Calculated Grüneisen parameter, elastic constant C44 and density of crystals that contain zinc

Listed below are the Grüneisen parameter, elastic constant C44 and density of 13 crystals that contain zinc, as calculated with PET-OMAD-S in UPET.

```
crystal      structure  Grüneisen parameter at 300 K  C44 (GPa)  density (g/cm³)
MgZn2O3           P3m1                         0.575       35.1            4.746
ZnSiAs2          I-42d                         0.661       57.8            4.723
Zn2CdSe2S        I-4m2                         0.674       32.2            5.209
MgZn2Se2S        I-4m2                         0.691       27.4            4.260
ZnSnAs2          I-42d                         0.692       38.9            5.531
Zn2SeS            P3m1                         0.786       26.1            4.834
ZnGaInTe4          I-4                         0.798       22.1            5.814
HfZn3       Cu3Au type                         0.811       75.5            9.812
ZnCu2SiSe4       I-42m                         0.861       41.2            5.371
MgZn2Te3         I-4m2                         0.908       23.2            5.013
TiZn3       Cu3Au type                         1.861       76.0            7.079
LaZn5           P6/mmm                         2.212       48.2            7.432
ZnO          rock salt                         2.581       90.2            6.955
```

The Grüneisen parameter is largest for ZnO (2.581) and smallest for MgZn2O3 (0.575). Crystals with a larger Grüneisen parameter tend to have a higher density as well. Counter to the trend, MgZn2Te3 shows a density of 5.013 g/cm³, which is lower than the 5.531 g/cm³ found for ZnSnAs2, even though MgZn2Te3 has the larger Grüneisen parameter (0.908 against 0.692). A similar Grüneisen parameter does not imply a similar density, as shown by ZnGaInTe4 (0.798, 5.814 g/cm³) and HfZn3 (0.811, 9.812 g/cm³).